For 12 crystals of space group P-6m2, the elastic constant C33, density and elastic constant C11 given here were obtained from MACE-MPA-0 calculations carried out with MACE 0.3.16.

```
crystal     C33 (GPa)  density (g/cm³)  C11 (GPa)
Sc2PdSnO6      192.19            5.348      170.3
La2InBiO6      146.04            6.779      170.5
TbSnAs          74.34            7.887       75.8
TbGaAs         142.81            7.931       79.0
TaVBe2B2       486.01            8.148      683.2
AlCu6Rh        255.93            8.441      199.5
ZnCo3NiCu3     294.24            8.805      258.8
Al3Cu3Ir2      278.35            9.213      238.3
NbCo6Mo        416.36            9.483      393.0
W3Mo5N8        914.84           11.957      723.5
TaCo6W         437.77           12.510      407.0
HfTa8AlC6      419.06           13.687      447.7
```

The density is highest for HfTa8AlC6, at 13.687 g/cm³, and lowest for Sc2PdSnO6, at 5.348 g/cm³. There is a general tendency for the density to be higher in crystals whose elastic constant C11 is higher. This is not without exceptions. TaVBe2B2, whose elastic constant C11 of 683.2 GPa is higher than that of Al3Cu3Ir2 (238.3 GPa), has a density of 8.148 g/cm³, which is lower than the 9.213 g/cm³ of Al3Cu3Ir2. Sc2PdSnO6 and TbSnAs likewise depart from the tendency, since Sc2PdSnO6 has the higher elastic constant C11 (170.3 GPa versus 75.8 GPa) while its density of 5.348 g/cm³ is lower than the 7.887 g/cm³ found for TbSnAs. Averaged over the 3 entries that contain tantalum, the density is 11.448 g/cm³, compared with 8.427 g/cm³ for the rest.